We report here the density, band gap and volume per atom of 13 crystals that contain hydrogen. Each value comes from an optB88-vdW calculation run in CP2K 2026.2.

```
crystal	structure	density (g/cm³)	band gap (eV)	volume per atom (Å³)
CaH2	Pnma	2.0	3.2	11.650
LaH2	fluorite	5.2	0.0	15.034
CsRb3H4	Pm-3m	2.9	2.5	28.072
Cs3RbH4	Pm-3m	3.3	1.8	30.775
SrH2	Pnma	3.4	3.3	14.738
Rb2PtH4	I4/mmm	4.3	2.4	20.615
CsH	rock salt	3.5	2.3	31.921
NaH	rock salt	1.4	4.0	13.808
LiH	rock salt	0.8	3.3	8.073
CdH2O2	P-3m1	4.7	1.6	10.270
KH	rock salt	1.5	3.5	22.069
NaH	P6_3/mmc	1.2	3.5	16.615
RbH	rock salt	2.7	3.0	26.474
```

Of all entries, LaH2 shows the smallest band gap, 0.0 eV, and NaH (rock salt) the largest, 4.0 eV. The band gap and the density tend to move in opposite directions: a larger band gap usually comes with a lower density. Not every pair follows the rule. For SrH2 the band gap is 3.3 eV and for RbH it is 3.0 eV, yet the density of SrH2 (3.4 g/cm³) is higher than that of RbH (2.7 g/cm³). Along the series LiH 3.3 eV, NaH (rock salt) 4.0 eV, KH 3.5 eV, RbH 3.0 eV, CsH 2.3 eV, the steps down the group do not all shift the band gap the same way.